This table gives the volume per atom and density for 12 crystals that contain scandium. The values come from calculations with PET-OMAD-S, done in UPET. The mean atomic mass is not a result of the calculations. It follows from the formula.

| crystal | structure | volume per atom (Å³) | mean atomic mass (u) | density (g/cm³) |
|---|---|---|---|---|
| ScTe | rock salt | 24.31 | 86.3 | 5.9 |
| Sc2SbAs | P4/mmm | 22.21 | 71.6 | 5.4 |
| ScAg2 | I4/mmm | 17.99 | 86.9 | 8.0 |
| ScNbSi | Fmmm | 17.14 | 55.3 | 5.4 |
| ScInSeO2 | P2/m | 16.62 | 54.1 | 5.4 |
| Sc2V2CuPt | P4/mmm | 15.92 | 75.1 | 7.8 |
| YScN2 | C2/m | 12.76 | 40.5 | 5.3 |
| Sc4Ga3PN8 | Pm | 12.33 | 33.3 | 4.5 |
| YSc2N3 | P2_1/m | 12.19 | 36.8 | 5.0 |
| Y2Sc2AlN5 | Cm | 12.05 | 36.5 | 5.0 |
| Sc3Zn2Ga3CdO12 | Cm | 11.55 | 37.1 | 5.3 |
| Sc3InN4 | Pm-3m | 11.53 | 38.2 | 5.5 |

The volume per atom of ScTe is 24.31 Å³, the largest in the table. The volume per atom of Sc3InN4 is 11.53 Å³, the smallest. As a tendency, the mean atomic mass is higher in crystals whose volume per atom is larger. This does not hold for every pair. The tendency fails for Sc4Ga3PN8 and Sc3InN4. Of the two, Sc4Ga3PN8 has the larger volume per atom, with 12.33 Å³ against 11.53 Å³. But the mean atomic mass of Sc4Ga3PN8 is lower: 33.3 u against 38.2 u. The 5 crystals that contain nitrogen have a mean volume per atom of 12.17 Å³. For the others, the mean is 17.96 Å³.